Here are the band gap and elastic constant C11 I calculated for 7 crystals that contain tellurium, using PBEsol as implemented in VASP 6.6.1. Calculations with PBEsol usually underestimate band gaps compared with measurements.

\begin{tabular}{lrrr}
\hline
crystal & structure & band gap (eV) & C11 (GPa) \\
\hline
Cu2TeS & I-42d & 0.000 & 83.0 \\
ZnGa2Te4 & I-4 & 0.930 & 52.7 \\
Na2Zn3Te4 & P-43m & 0.923 & 46.6 \\
Pb4Te3Se & P4/mmm & 0.237 & 82.7 \\
HfSiTe & P4/nmm & 0.000 & 195.8 \\
MgZn5Te6 & P3m1 & 1.253 & 78.7 \\
BeCd5Te4Se2 & P3m1 & 0.250 & 64.8 \\
\hline
\end{tabular}

Among the crystals that contain zinc, of which there are 3, the mean band gap comes to 1.035 eV. The other crystals have a mean of 0.122 eV. The band gap and the elastic constant C11 broadly run against each other here, so that a larger band gap usually comes with a lower elastic constant C11. Not every pair fits, though. MgZn5Te6 has a band gap of 1.253 eV and Na2Zn3Te4 one of 0.923 eV, so MgZn5Te6 is the one with the larger band gap, and still its elastic constant C11 of 78.7 GPa is higher than the 46.6 GPa of Na2Zn3Te4.